For each of 10 point defects in crystals that contain oxygen, we calculated the maximum shift of a host atom and outward shift of the neighbours with LDA, using the unnamed code, and the results are collected in the table below.

| crystal | crystal structure | defect | max. shift of a host atom (Å) | mean outward shift of neighbours (Å) |
|---|---|---|---|---|
| KCoO2 | P4/nmm | Co vacancy, cell of 31 atoms | 0.6 | 0.55 |
| Ga3InCu4O8 | C2/m | Cu-on-Ga antisite (site 1 of 2), cell of 32 atoms | 0.1 | 0.04 |
| Ba3TiO5 | I4/mcm | Ba vacancy (10-fold site), cell of 35 atoms | 0.3 | 0.21 |
| Ba2ZrTiO6 | P4mm | Ba-on-Zr antisite, cell of 40 atoms | 0.4 | 0.20 |
| CrAuO2 | C2/m | Cr vacancy, cell of 31 atoms | 0.2 | 0.17 |
| GaAgO2 | P3m1 | Ag vacancy, cell of 35 atoms | 0.1 | -0.05 |
| La2O3 | C2/m | La vacancy, −2.4% biaxial strain in the (10-10) plane, cell of 29 atoms | 0.9 | 0.29 |
| TiIrO4 | Cmmm | Ir vacancy, cell of 23 atoms | 0.3 | 0.17 |
| BaTiO3 | Amm2 | Ba vacancy, +2.4% biaxial strain in the (001) plane, cell of 29 atoms | 0.1 | 0.05 |
| ScAlGaInO6 | R3 | Al-on-Sc antisite, cell of 40 atoms | 0.2 | -0.12 |

A larger maximum shift of a host atom and a larger outward shift of the neighbours tend to go together in these crystals, even if not every crystal fits the pattern. One exception is worth pointing out: the Al-on-Sc antisite in ScAlGaInO6 has a larger maximum shift of a host atom than the Ba vacancy in BaTiO3 (0.2 Å against 0.1 Å), but its outward shift of the neighbours is smaller, -0.12 Å compared with 0.05 Å. It helps to split the table in two. Of the crystals, 3 contain gallium, and their mean outward shift of the neighbours is -0.04 Å, whereas the other crystals have a mean of 0.23 Å. Of all the crystals in the table, the Co vacancy in KCoO2 has the largest outward shift of the neighbours, at 0.55 Å, and the Al-on-Sc antisite in ScAlGaInO6 the smallest outward shift of the neighbours, at -0.12 Å.